This table gives band gap and ionisation energy for 9 films with (110) faces, all values calculated with HSE06@PBE in GPAW. The calculations use structures relaxed earlier with PBEsol.

| crystal | crystal structure | film | band gap (eV) | ionisation energy (eV) |
|---|---|---|---|---|
| SiGe(110) | zinc blende | 17.7 Å, H-capped | 1.412 | 4.8 |
| GaAlN2(110) | P4/mmm | 6.2 Å | 1.569 | 5.0 |
| SiC(110) | zinc blende | 13.9 Å, H-capped | 2.606 | 5.7 |
| Hg5Se2S3(110) | – | 10 Å, Se at the surface | 1.191 | 5.8 |
| MgO(110) | rock salt | 14.9 Å | 3.733 | 6.0 |
| InAgS2(110) | I-42d | 6.2 Å | 2.517 | 6.6 |
| HfSnS4(110) | Imma | 7.7 Å | 1.815 | 6.7 |
| RbK2Cl3(110) | I4/mmm | 6.3 Å | 6.103 | 7.1 |
| ZnF2(110) | rutile | 10.0 Å | 5.511 | 10.1 |

Ionisation energy and band gap tend to rise together, a higher ionisation energy mostly going with a larger band gap. The tendency does not hold for Hg5Se2S3(110) and GaAlN2(110): the ionisation energy of Hg5Se2S3(110) is higher (5.8 eV against 5.0 eV), while its band gap is smaller (1.191 eV against 1.569 eV). The band gap ranges from 1.191 eV for Hg5Se2S3(110) to 6.103 eV for RbK2Cl3(110). The 3 crystals that contain sulfur have a mean band gap of 1.841 eV, the others one of 3.489 eV.